The entries in the table are the outward shift of the neighbours, defect formation energy and maximum shift of a host atom of 12 point defects in crystals that contain antimony, computed with r2SCAN in the unnamed plane-wave code.

<table>
<tr><th>crystal</th><th>crystal structure</th><th>defect</th><th>mean outward shift of neighbours (Å)</th><th>defect formation energy (eV)</th><th>max. shift of a host atom (Å)</th></tr>
<tr><td>BSb</td><td>zinc blende</td><td>Sb vacancy, cell of 31 atoms</td><td>0.164</td><td>6.1</td><td>0.16</td></tr>
<tr><td>PtSbAs</td><td>P2_13</td><td>Sb-on-As antisite, cell of 48 atoms</td><td>0.085</td><td>0.3</td><td>0.12</td></tr>
<tr><td>InSbSe3</td><td>–</td><td>Sb-on-Se antisite (next to 3 In and 3 Sb), sheet, cell of 35 atoms</td><td>0.072</td><td>1.6</td><td>0.33</td></tr>
<tr><td>Bi4Sb2Te9</td><td>–</td><td>Bi-on-Sb antisite, sheet, cell of 30 atoms</td><td>0.053</td><td>-0.4</td><td>0.10</td></tr>
<tr><td>ScSbTe2Se</td><td>–</td><td>Te-on-Se antisite, sheet, cell of 35 atoms</td><td>0.029</td><td>0.2</td><td>0.05</td></tr>
<tr><td>AlGaSbP</td><td>Cm</td><td>Al-on-Ga antisite, −1.5% biaxial strain in the (10-10) plane, cell of 36 atoms</td><td>0.008</td><td>-0.1</td><td>0.03</td></tr>
<tr><td>MgSb2O6</td><td>P4_2/mnm</td><td>O vacancy (site 1 of 2), cell of 35 atoms</td><td>0.000</td><td>4.1</td><td>0.24</td></tr>
<tr><td>TiCoSb</td><td>half-Heusler</td><td>Co vacancy, cell of 23 atoms</td><td>-0.036</td><td>2.1</td><td>0.05</td></tr>
<tr><td>Bi5SbTe9</td><td>–</td><td>Te vacancy (site 5 of 9), sheet, cell of 29 atoms</td><td>-0.106</td><td>1.6</td><td>0.42</td></tr>
<tr><td>BaCaAu2Sb2</td><td>P-3m1</td><td>Au vacancy, cell of 23 atoms</td><td>-0.110</td><td>0.7</td><td>0.13</td></tr>
<tr><td>GaIn2Sb3</td><td>P3m1</td><td>Sb vacancy (next to 3 Ga and 1 In), cell of 23 atoms</td><td>-0.124</td><td>2.7</td><td>0.94</td></tr>
<tr><td>In4SbPN2</td><td>Cm</td><td>N vacancy (site 1 of 2), cell of 31 atoms</td><td>-0.166</td><td>-1.1</td><td>1.62</td></tr>
</table>

Of the crystals listed, the Sb vacancy in BSb has the highest defect formation energy, 6.1 eV, and the N vacancy in In4SbPN2 the lowest, -1.1 eV. If the crystals are sorted by maximum shift of a host atom, their defect formation energy shows no clear pattern.

Each defect is neutral, and its energy is given for atoms exchanged with the pure elements.